The table below lists the maximum atomic spin moment, band gap and volume per atom of 17 crystals with the spinel structure, calculated at the PBEsol level with GPAW 26.7.0.

```
crystal   max. spin moment of an atom (μB)  band gap (eV)  volume per atom (Å³)
CaMn2Se4                             3.687           0.00                24.159
ZnCr2Se4                             2.745           0.00                20.160
Cr2CuSe4                             2.600           0.00                19.113
Cr2HgS4                              2.698           0.00                18.823
V2CuS4                               1.317           0.00                16.488
MnIn2O4                              4.299           0.00                13.094
MnRh2O4                              4.064           0.57                11.296
CuRh2O4                              0.203           0.00                11.015
CrRh2O4                              2.644           0.00                10.992
MnCr2O4                              4.252           0.44                10.657
Mn2SiO4                              4.264           0.00                10.502
VCr2O4                               2.868           0.00                10.468
MnFe2O4                              3.671           0.00                10.402
Cr2CoO4                              2.735           0.00                10.228
ZnNi2O4                              0.774           0.00                 9.702
Ni2CuO4                              0.320           0.00                 9.478
FeCo2O4                              3.284           0.00                 9.345
```

Within this table, the maximum atomic spin moment and the volume per atom show no clear relation to each other. The volume per atom ranges from 9.345 Å³ for FeCo2O4 to 24.159 Å³ for CaMn2Se4. Although ZnCr2Se4 and Cr2CoO4 have nearly the same maximum atomic spin moment (2.745 μB and 2.735 μB), their volumes per atom differ clearly, at 20.160 Å³ and 10.228 Å³. A mean volume per atom of 21.144 Å³ is found for the 3 crystals that contain selenium, against 11.606 Å³ for the remaining crystals.